Calculated maximum zone-centre phonon frequency without LO shift, Poisson's ratio and bulk modulus for crystals that contain gallium

The table below covers 13 crystals that contain gallium. The maximum zone-centre phonon frequency without LO shift, Poisson's ratio and bulk modulus in it were calculated with PET-MAD-S 1.6, using UPET 0.3.1.

```
crystal             max. phonon at Γ, no LO shift (cm⁻¹)  Poisson's ratio  bulk modulus (GPa)
Ga2InSb3 (I-4m2)                                     212             0.26               45.39
ScGaAu (P6_3mc)                                      236             0.31               91.47
GaInSbAs (P3m1)                                      238             0.27               52.07
GaInAs2 (P-4m2)                                      239             0.27               58.24
Ga3In3Sb5P (Pm)                                      300             0.27               47.94
GaTlAsP (Pmm2)                                       306             0.28               60.64
Ga2InAsN2 (P3m1)                                     624             0.31              111.72
Sc4GaInN6 (C2/m)                                     635             0.24              202.93
Al2GaSb2N (Cm)                                       639             0.28               70.11
Al5Ga2InAs6N2 (Pm)                                   658             0.25               80.82
GaBAsP (P3m1)                                        664             0.22               97.53
AlGa5As2N4 (P3m1)                                    742             0.29              122.09
Al3GaIn2N6 (Cm)                                      751             0.27              180.50
```

For maximum zone-centre phonon frequency without LO shift, the two ends are Al3GaIn2N6 at 751 cm⁻¹ and Ga2InSb3 at 212 cm⁻¹. If you sort by bulk modulus, you'll see that the maximum zone-centre phonon frequency without LO shift mostly goes up along with it, so a higher bulk modulus tends to come with a higher maximum zone-centre phonon frequency without LO shift. Not every crystal fits, though. ScGaAu has a bulk modulus of 91.47 GPa against 47.94 GPa for Ga3In3Sb5P, but its maximum zone-centre phonon frequency without LO shift, at 236 cm⁻¹, is lower than the 300 cm⁻¹ of Ga3In3Sb5P. There is another exception in Ga2InAsN2 and Al5Ga2InAs6N2. Of the two, Ga2InAsN2 has the higher bulk modulus, 111.72 GPa against 80.82 GPa, yet its maximum zone-centre phonon frequency without LO shift is lower than that of Al5Ga2InAs6N2: 624 cm⁻¹ compared with 658 cm⁻¹. Take the 6 crystals that contain nitrogen. Their mean maximum zone-centre phonon frequency without LO shift is 675 cm⁻¹. For the remaining crystals it's 314 cm⁻¹.